### Calculated values of electronic permittivity, band gap and birefringence for crystals that contain hydrogen

The following table collects the calculated electronic permittivity, band gap and birefringence of 9 crystals that contain hydrogen. The calculations were carried out in Quantum ESPRESSO at the PBE level. Before these calculations, the structures were relaxed with PBEsol. No calculation enters the mean atomic mass, which is given by the formula of each crystal.

```
crystal	structure	mean atomic mass (u)	electronic relative permittivity	band gap (eV)	birefringence, extraordinary less ordinary index
Na2LiAlH6	Fm-3m	8.6	3.638	2.67	0.00
KHF2	I4/mcm	19.5	1.920	7.21	-0.03
K2HF	P4/mmm	24.6	2.349	4.10	-0.01
CsKH2F4	I422	31.3	2.022	6.61	-0.01
RbKH2	P4/mmm	31.6	2.812	2.82	0.00
RbH	rock salt	43.2	2.849	2.89	0.00
CsRb3H4	Pm-3m	49.2	2.934	2.45	0.00
Cs3RbH4	Pm-3m	61.0	3.085	1.79	0.00
CsH	rock salt	67.0	3.156	2.27	0.00
```

With respect to the electronic permittivity, the extremes are Na2LiAlH6 at 3.638 and KHF2 at 1.920. Crystals with a larger band gap tend to have a lower electronic permittivity. A counterexample is provided by Na2LiAlH6 and Cs3RbH4. The band gap is 2.67 eV for Na2LiAlH6 and 1.79 eV for Cs3RbH4, so that of Na2LiAlH6 is larger. The electronic permittivity is 3.638 for Na2LiAlH6 and 3.085 for Cs3RbH4, so that of Na2LiAlH6 is higher. The 3 crystals that contain fluorine have a mean electronic permittivity of 2.097. For the remaining crystals the mean is 3.079.